For 11 crystals that contain thallium, we calculated the effective hole masses with PBE, using VASP, and the results are collected in the table below. The column for mean atomic mass is derived from each formula and does not depend on the calculations.

| crystal | hole mass (mₑ) | mean atomic mass (u) |
|---|---|---|
| In2TlSbS4 (I-42m) | 0.535 | 86 |
| AlTlH4 (I-4m2) | 0.996 | 39 |
| TlPbI3 (cubic perovskite) | 0.143 | 158 |
| SrLaTlWO6 (F-43m) | 0.985 | 71 |
| Tl2BrCl (P4/mmm) | 0.438 | 131 |
| LuTlSeS (R3m) | 0.302 | 123 |
| Tl2Cd2I3Cl3 (P-4m2) | 0.524 | 112 |
| LuTlO2 (R-3m) | 0.553 | 103 |
| Ga2Tl2Te3Se (Cmmm) | 0.546 | 126 |
| Y3ZnTlAsP3 (R3m) | 0.830 | 78 |
| Tl3Br2Cl (P-6m2) | 0.433 | 135 |

The effective hole mass ranges from 0.143 mₑ for TlPbI3 up to 0.996 mₑ for AlTlH4. Crystals with a larger effective hole mass tend to have a lower mean atomic mass.

Compare Tl2BrCl with LuTlSeS. The effective hole mass is larger for Tl2BrCl (0.438 mₑ against 0.302 mₑ), but the mean atomic mass of Tl2BrCl is higher (131 u against 123 u). The comparison of Ga2Tl2Te3Se with Tl2Cd2I3Cl3 departs from the tendency as well, since Ga2Tl2Te3Se has the larger effective hole mass, 0.546 mₑ compared with 0.524 mₑ, while its mean atomic mass is higher, at 126 u against 112 u.